The following values of degree of spin polarisation near the Fermi level, maximum atomic spin moment and density of states near the Fermi level were obtained from LAK calculations in VASP 6.6.1 for 10 crystals that contain nitrogen. The geometries used here come from a relaxation carried out beforehand with PBE.

```
crystal    structure  degree of spin polarisation (%)  max. spin moment of an atom (μB)  DOS within 0.2 eV of the Fermi level (states/eV per atom)
Nb2VN3          Immm                            20.79                              1.89                                                      0.394
VCo3N          Pm-3m                            41.40                              1.71                                                      0.492
CrWN2           Imm2                            88.36                              2.50                                                      0.372
VNi3N          Pm-3m                            20.96                              2.22                                                      0.878
HfTiCrN3        P3m1                             8.58                              2.50                                                      0.323
HfNbCrN3        I4mm                             0.92                              2.97                                                      0.327
Mn6FePtN2     P4/mmm                             7.41                              3.61                                                      0.582
MnGeN2          P3m1                            34.33                              4.03                                                      0.343
TaCrN2        P4/mmm                            20.67                              2.98                                                      0.416
Fe3PdN         Pm-3m                            87.70                              3.02                                                      0.560
```

Among these crystals, the density of states near the Fermi level of VNi3N is the highest, at 0.878 states/eV per atom. That of HfTiCrN3 is the lowest, at 0.323 states/eV per atom. No clear connection between the degree of spin polarisation near the Fermi level and the density of states near the Fermi level can be seen among these crystals.

It should be borne in mind that such calculations do not establish whether every one of these crystals can be made. Some are known only on paper.